### Table of Debye temperature, density and maximum zone-centre phonon frequency without LO shift for crystals of four elements

Below are 11 crystals of four elements. Their Debye temperature, density and maximum zone-centre phonon frequency without LO shift were computed at the Stillinger-Weber level with LAMMPS. Not every crystal in this list may be possible to make. Calculations of this kind do not answer that question. Some exist only on paper.

```
crystal             elastic Debye temperature (K)  density (g/cm³)  max. phonon at Γ, no LO shift (cm⁻¹)
Zn6Te3SeS2 (P31m)                          299.95            5.140                                 411.8
Zn5Hg2TeS6 (R3m)                           286.29            5.501                                 447.6
Cd3Hg2Te3Se2 (R3m)                         181.29            6.771                                 238.9
ZnCd3HgSe5 (Cm)                            236.32            6.204                                 306.9
ZnCd2Hg2Te5 (Imm2)                         167.59            6.759                                 256.3
Zn2Hg3Se2S3 (Cm)                           208.65            6.827                                 426.2
Zn4TeSe2S (Cm)                             297.70            5.097                                 428.7
Zn2Cd3Se2S3 (R3m)                          318.71            4.992                                 425.4
Hg5TeSe3S (Imm2)                           161.61            8.149                                 333.2
CdHg4Te4Se (I-4)                           151.85            7.667                                 199.8
Zn2CdHgSe4 (R3m)                           231.97            6.263                                 321.1
```

Compare any two crystals in the table. In most cases, the one with the higher maximum zone-centre phonon frequency without LO shift also has the higher Debye temperature. An example against the trend is Zn5Hg2TeS6 compared with Zn2Cd3Se2S3. With 447.6 cm⁻¹ against 425.4 cm⁻¹, Zn5Hg2TeS6 has the higher maximum zone-centre phonon frequency without LO shift. Its Debye temperature, however, is lower: 286.29 K against 318.71 K. Likewise, Zn2Hg3Se2S3 does not follow the tendency when set beside Zn6Te3SeS2. Its maximum zone-centre phonon frequency without LO shift of 426.2 cm⁻¹ is higher than the 411.8 cm⁻¹ of Zn6Te3SeS2. Its Debye temperature of 208.65 K is nevertheless lower than the 299.95 K of Zn6Te3SeS2. The highest maximum zone-centre phonon frequency without LO shift in the table belongs to Zn5Hg2TeS6, at 447.6 cm⁻¹. The lowest belongs to CdHg4Te4Se, at 199.8 cm⁻¹. Two crystals can match in the maximum zone-centre phonon frequency without LO shift and still differ in the Debye temperature. For Zn2Hg3Se2S3 and Zn4TeSe2S the maximum zone-centre phonon frequencies without LO shift are 426.2 cm⁻¹ and 428.7 cm⁻¹. The Debye temperatures are 208.65 K and 297.70 K. Of the crystals in the table, 6 contain sulfur. Their average maximum zone-centre phonon frequency without LO shift is 412.1 cm⁻¹. For the remaining crystals the average is 264.6 cm⁻¹.